The table below lists the electronic permittivity and formation energy of 9 crystals of three elements, calculated with PBEsol in VASP.

| crystal | electronic relative permittivity | formation energy (eV/atom) |
|---|---|---|
| VInO3 (R-3) | 3.505 | −1.763 |
| AlAg2F5 (P4/mmm) | 2.731 | −2.162 |
| MgZnO2 (R3m) | 3.867 | −2.088 |
| Cs3Sb2Br9 (P-3m1) | 4.613 | −1.341 |
| CsTlF2 (P4/mmm) | 3.252 | −2.130 |
| ZnBeTe2 (Pmc2_1) | 8.147 | −0.357 |
| SiGeO4 (I4_1md) | 3.873 | −2.282 |
| CaHgF4 (P4/mmm) | 2.925 | −2.689 |
| AlAuS2 (R-3m) | 8.085 | −0.744 |

Crystals with a higher electronic permittivity tend to have a higher formation energy as well, although the relation is not strict. A counterexample is provided by SiGeO4 and VInO3. The former has the higher electronic permittivity, 3.873 as opposed to 3.505, but the lower formation energy, −2.282 eV/atom as opposed to −1.763 eV/atom.